For 9 oxygen interstitials, the maximum gap near the Fermi level and defect formation energy given below were calculated at the LDA level using the unnamed code.

```json
[
  {"crystal": "K2TaNbO6", "crystal structure": "P4/mmm", "defect": "O interstitial, cell of 31 atoms", "max. gap near the Fermi level (eV)": 0.255, "defect formation energy (eV)": 4.4},
  {"crystal": "YInCdO4", "crystal structure": "R3m", "defect": "O interstitial, cell of 29 atoms", "max. gap near the Fermi level (eV)": 1.077, "defect formation energy (eV)": 0.1},
  {"crystal": "LiNbO2", "crystal structure": "P6_3/mmc", "defect": "O interstitial, cell of 33 atoms", "max. gap near the Fermi level (eV)": 1.219, "defect formation energy (eV)": 1.3},
  {"crystal": "La2I3Cl3", "crystal structure": "Amm2", "defect": "O interstitial, cell of 25 atoms", "max. gap near the Fermi level (eV)": 1.604, "defect formation energy (eV)": -0.8},
  {"crystal": "BaTiO3", "crystal structure": "Amm2", "defect": "O interstitial, +2.4% biaxial strain in the (001) plane, cell of 31 atoms", "max. gap near the Fermi level (eV)": 1.962, "defect formation energy (eV)": 1.4},
  {"crystal": "CsCaH3", "crystal structure": "R-3m", "defect": "O interstitial, −1% biaxial strain in the (111) plane, cell of 46 atoms", "max. gap near the Fermi level (eV)": 2.601, "defect formation energy (eV)": -4.2},
  {"crystal": "Li2SiO3", "crystal structure": "Cmc2_1", "defect": "O interstitial, cell of 49 atoms", "max. gap near the Fermi level (eV)": 4.067, "defect formation energy (eV)": 1.6},
  {"crystal": "ZnBe5O6", "crystal structure": "Cm", "defect": "O interstitial, cell of 37 atoms", "max. gap near the Fermi level (eV)": 4.606, "defect formation energy (eV)": 1.8},
  {"crystal": "SiO2", "crystal structure": "P3_221", "defect": "O interstitial, cell of 28 atoms", "max. gap near the Fermi level (eV)": 4.899, "defect formation energy (eV)": 1.8}
]
```

For these crystals, defect formation energy and maximum gap near the Fermi level vary largely independently of one another. The maximum gap near the Fermi level ranges from 0.255 eV for the O interstitial in K2TaNbO6 to 4.899 eV for the O interstitial in SiO2.